Results for crystals of space group P6/mmm that contain germanium: maximum atomic spin moments

Using SIESTA at the PBE level, we calculated the maximum atomic spin moments of 7 crystals of space group P6/mmm that contain germanium. The values are listed below. The mean atomic mass is determined by the formula and does not depend on the calculations.

```
crystal      max. spin moment of an atom (μB)  mean atomic mass (u)
ScMn6Ge6                                 2.15                 62.34
FeGe                                     1.51                 64.24
YMn6Ge2Sn4                               2.32                 79.89
YMn6Ge6                                  2.16                 65.72
ScMn6Ge2Sn4                              2.29                 76.51
LuMn6Ge2Sn4                              2.29                 86.52
HfMn6Ge2Sn4                              2.33                 86.79
```

Crystals with a larger maximum atomic spin moment tend to have a higher mean atomic mass as well, although the trend is not perfect. ScMn6Ge6 and FeGe go against this tendency. The maximum atomic spin moment is larger for ScMn6Ge6 (2.15 μB) than for FeGe (1.51 μB), whereas the mean atomic mass of ScMn6Ge6, 62.34 u, is lower than that of FeGe, 64.24 u.